All values in the table below are results of calculations with r2SCAN+D3(BJ)-ATM in the unnamed plane-wave code. They give the density, lattice parameter a and band gap of 7 crystals with the antifluorite structure.

| crystal | density (g/cm³) | a (Å) | band gap (eV) |
|---|---|---|---|
| K2O | 2.5 | 6.324 | 2.317 |
| Mg2Sn | 3.6 | 6.728 | 0.222 |
| Ag2Sn | 8.3 | 6.440 | 0.000 |
| In2Sn | 6.4 | 7.136 | 0.000 |
| Rb2Se | 3.3 | 7.993 | 2.237 |
| Al2Sn | 4.0 | 6.610 | 0.000 |
| Li2O | 2.1 | 4.545 | 5.806 |

Of all crystals listed, Ag2Sn has the highest density (8.3 g/cm³) and Li2O the lowest (2.1 g/cm³). Crystals with a higher density tend to have a smaller band gap. Of the crystals listed, 4 contain tin. Their mean density is 5.6 g/cm³, while that of the others is 2.6 g/cm³.